## Calculated transverse speed of sound, elastic constant C11 and elastic constant C12: crystals of two elements

The table lists transverse speed of sound, elastic constant C11 and elastic constant C12 for 15 crystals of two elements. All values were calculated with PBEsol in VASP.

| crystal | structure | transverse speed of sound (km/s) | C11 (GPa) | C12 (GPa) |
|---|---|---|---|---|
| CdTe | R3m | 1.5 | 61.5 | 33.99 |
| LaCu2 | P6/mmm | 1.7 | 118.5 | 86.13 |
| MgAg2 | cubic Laves | 2.1 | 110.2 | 71.76 |
| PdO | P4_2/mmc | 2.1 | 239.8 | 109.03 |
| Cd2Rh | P4/mmm | 2.3 | 186.3 | 31.44 |
| MgRh | CsCl type | 3.0 | 187.1 | 100.60 |
| SrO | NiAs type | 3.1 | 154.7 | 68.48 |
| AgRu3 | Cu3Au type | 3.2 | 387.6 | 203.07 |
| TiIr3 | I4/mmm | 3.2 | 495.8 | 238.25 |
| CoRh | NiAs type | 3.3 | 427.8 | 159.71 |
| Zr3N4 | Fd-3m | 3.8 | 298.4 | 175.92 |
| Cr3Ga | Pm-3n | 4.0 | 452.4 | 134.95 |
| NbP2 | I4/mmm | 4.4 | 335.2 | 102.66 |
| Ti2N | rutile | 5.0 | 321.2 | 206.31 |
| VSi2 | P6_422 | 5.8 | 394.9 | 62.10 |

Of the crystals in the table, VSi2 has the highest transverse speed of sound, at 5.8 km/s. The lowest transverse speed of sound belongs to CdTe, at 1.5 km/s. A higher transverse speed of sound mostly goes with a higher elastic constant C11. This is a tendency, not a strict rule.

One exception is Ti2N. Its transverse speed of sound of 5.0 km/s exceeds the 3.2 km/s of TiIr3. Its elastic constant C11, 321.2 GPa, is nevertheless lower than the 495.8 GPa of TiIr3. The tendency also fails for SrO and PdO. SrO has the higher transverse speed of sound, with 3.1 km/s compared with 2.1 km/s. Its elastic constant C11 of 154.7 GPa is nonetheless lower than the value of 239.8 GPa for PdO.